### Crystals of two elements: calculated volume per atom, longitudinal speed of sound and Young's modulus

The table below lists the volume per atom, longitudinal speed of sound and Young's modulus of 10 crystals of two elements, calculated with PET-OMAD-S in UPET 0.3.1.

```
crystal,volume per atom (Å³),longitudinal speed of sound (km/s),Young's modulus (GPa)
SrLi3 (Fm-3m),29.143,3.0,3.32
AgCl (rock salt),20.190,3.3,22.80
CdTe (wurtzite),34.269,3.2,35.38
PdSi (CsCl type),13.863,4.8,51.21
CdP4 (P2_1/c),20.103,4.8,60.63
ZrSe2 (P2_1/c),22.433,4.1,85.82
ZrS2 (Pca2_1),19.462,5.7,104.91
Si7Ge5 (P3m1),21.026,6.2,115.32
MgPt2 (cubic Laves),16.883,4.5,196.99
AlW3 (Pm-3n),15.216,5.2,329.35
```

On the whole, the longitudinal speed of sound tends to rise with the Young's modulus. Compare ZrSe2 with PdSi: the former has the higher Young's modulus, at 85.82 GPa against 51.21 GPa, but its longitudinal speed of sound of 4.1 km/s is lower than the 4.8 km/s of PdSi. Si7Ge5 tops the table for longitudinal speed of sound with 6.2 km/s, while SrLi3 comes last with 3.0 km/s.